The band gap and volume per atom of crystals of space group Cm, as calculated

Here are 17 crystals of space group Cm with their band gap and volume per atom, calculated with r2SCAN using the unnamed code. Unlike the other columns, the mean atomic mass is simply worked out from the formula.

```
crystal,band gap (eV),volume per atom (Å³),mean atomic mass (u)
B2PN,1.4,8.72,17
NbVRu2N4,0.0,9.90,50
ScGa3O6,3.6,10.59,35
Mg2ZnSi3N6,1.8,10.66,24
Al5InN6,3.0,11.18,28
Zn5CuO6,0.0,11.74,41
HfTi2WO8,0.0,12.79,49
Al5Ni2Cu3,0.0,13.20,44
La2TaSbO8,3.8,13.65,59
Si5Ge2C5,0.0,15.56,29
InCuAg,0.0,16.79,95
GaB5Sb5As,0.0,18.84,67
Mg5CdS6,3.5,23.10,36
Zr3HfPb8,0.0,25.33,176
In6SbAs3P2,0.2,28.56,91
SnPb3TeSe3,0.0,31.00,138
Ba2MgInSiGe,0.0,31.15,86
```

The largest volume per atom belongs to Ba2MgInSiGe (31.15 Å³), while B2PN has the smallest (8.72 Å³). Crystals with a higher mean atomic mass mostly have a larger volume per atom as well, though not in every case. NbVRu2N4 and Si5Ge2C5 go the other way. The mean atomic mass is 50 u for NbVRu2N4 and 29 u for Si5Ge2C5, so higher for NbVRu2N4, but the volume per atom of NbVRu2N4 is smaller, 9.90 Å³ against 15.56 Å³. Averaged over the 4 crystals that contain nitrogen, the volume per atom comes to 10.12 Å³. For the rest it is 19.41 Å³.